For 12 crystals of space group P3m1 that contain sulfur, the minimum direct gaps were calculated with G0W0@PBE using VASP 6.6.1, and the results are gathered in the following table. Before these calculations were carried out, the crystal structures had been relaxed with a different method, r2SCAN+D3(BJ). It should be kept in mind that the mean atomic mass is determined by the formula and is not an outcome of the calculations.

| crystal | mean atomic mass (u) | minimum direct gap (eV) |
|---|---|---|
| Hf2Se3S | 104.3 | 2.15 |
| HfSeS | 96.5 | 2.57 |
| In4TeSeS2 | 91.2 | 0.81 |
| HfSnSe2S2 | 86.5 | 2.07 |
| Ga2In2Se3S | 79.8 | 1.43 |
| GeSnSe3S | 76.7 | 1.07 |
| SnSeS | 76.6 | 2.12 |
| ZrSnSe2S2 | 72.0 | 1.96 |
| HfSnS4 | 70.9 | 2.62 |
| Ga4TeSeS2 | 68.7 | 1.33 |
| Ga3InS4 | 56.5 | 2.33 |
| Al4TeSeS2 | 47.3 | 2.27 |

The minimum direct gap offers little guidance as to the mean atomic mass here, since the two show no clear connection across the table.